Minimum direct gaps of crystals that contain scandium

For 11 crystals that contain scandium, the table gives the minimum direct gaps. These are calculated values, obtained with revTPSS in VASP. The crystal structures used here had been relaxed beforehand with PBEsol. The mean atomic mass is not a result of the calculations. It follows directly from the formula of each crystal.

| crystal | structure | minimum direct gap (eV) | mean atomic mass (u) |
|---|---|---|---|
| Sc3AlO6 | R3 | 4.73 | 25.8 |
| Sc3AlN4 | R-3m | 1.49 | 27.2 |
| YScAlN3 | I4mm | 0.49 | 33.8 |
| LaSc2AlO6 | R3 | 4.42 | 35.2 |
| ScGaN2 | R-3m | 2.94 | 35.7 |
| Sc4InN5 | R-3m | 1.41 | 36.5 |
| YSc2GaN4 | Cm | 0.68 | 38.1 |
| YScInN3 | Imm2 | 1.55 | 48.5 |
| YSc3In4N8 | P3m1 | 0.93 | 49.7 |
| YScIn2N4 | P2/m | 2.15 | 52.4 |
| LuScInN3 | Imm2 | 1.59 | 62.8 |

The minimum direct gap ranges from 0.49 eV for YScAlN3 up to 4.73 eV for Sc3AlO6. The mean atomic mass and the minimum direct gap do not appear to be related in any clear way here. Of the crystals in the table, 5 contain yttrium. Their mean minimum direct gap is 1.16 eV, while that of the others is 2.76 eV.